For 9 crystals that contain gallium, we calculated the Poisson's ratio and Young's modulus with PET-OMAD-S, using UPET, and gathered the results in the table.

```
crystal      structure  Poisson's ratio  Young's modulus (GPa)
AlGaSbN           Pmm2             0.31                     87
AlGaIn2As4          Cm             0.29                     75
GaB3As4          P-43m             0.22                    186
Ga5InSb2As4         Pm             0.27                     75
Sc3GaPb          Pm-3m             0.21                     97
YGa3In2N6         P31m             0.34                    136
GaInN2          Pmc2_1             0.30                    186
Y6GaInN8          C2/m             0.30                    196
Al4Ga2As3N3       P3m1             0.36                     79
```

In this set, the Young's modulus does not follow the Poisson's ratio in any obvious way. The 5 crystals that contain nitrogen have a mean Poisson's ratio of 0.32, compared with 0.25 for the rest. No crystal in the table exceeds the Poisson's ratio of Al4Ga2As3N3, at 0.36, and none falls below that of Sc3GaPb, at 0.21.